Listed below are 11 crystals that contain arsenic with their formation energy, Debye temperature and bulk modulus, as obtained from PET-OMat-S calculations in UPET 0.3.1.

| crystal | structure | formation energy (eV/atom) | elastic Debye temperature (K) | bulk modulus (GPa) |
|---|---|---|---|---|
| Rb3Ag3As2 | R-3m | -0.3403 | 122.8 | 18.6 |
| Sr3As2 | Fdd2 | -1.0278 | 181.6 | 28.0 |
| SrVAs2 | P2_1/c | -0.5770 | 158.7 | 36.9 |
| Al3InSb3As | Cm | -0.1800 | 259.4 | 49.0 |
| Al2Ga2Sb3As | Cm | -0.2005 | 275.7 | 49.9 |
| AlGa4In3As8 | Pm | -0.2978 | 283.0 | 55.2 |
| Ga4InAs5 | R3m | -0.2943 | 288.8 | 55.8 |
| Al5Sb3AsP | Cm | -0.2782 | 327.9 | 57.1 |
| Al3GaB2As5P | Cm | -0.1600 | 429.0 | 81.7 |
| Sc4As3P | Pm-3m | -1.3915 | 416.5 | 84.7 |
| FeCuSbAs | P3m1 | 0.0379 | 247.0 | 90.7 |

Among the listed crystals, the bulk modulus of FeCuSbAs is highest and that of Rb3Ag3As2 is lowest, with 90.7 GPa and 18.6 GPa respectively. A tendency is seen for the bulk modulus to be higher where the Debye temperature is higher. An exception to this tendency is Ga4InAs5: its Debye temperature is higher than that of FeCuSbAs (288.8 K against 247.0 K), yet its bulk modulus is lower (55.8 GPa against 90.7 GPa). The average bulk modulus differs between the 3 crystals that contain phosphorus (74.5 GPa) and the rest of the table (48.0 GPa).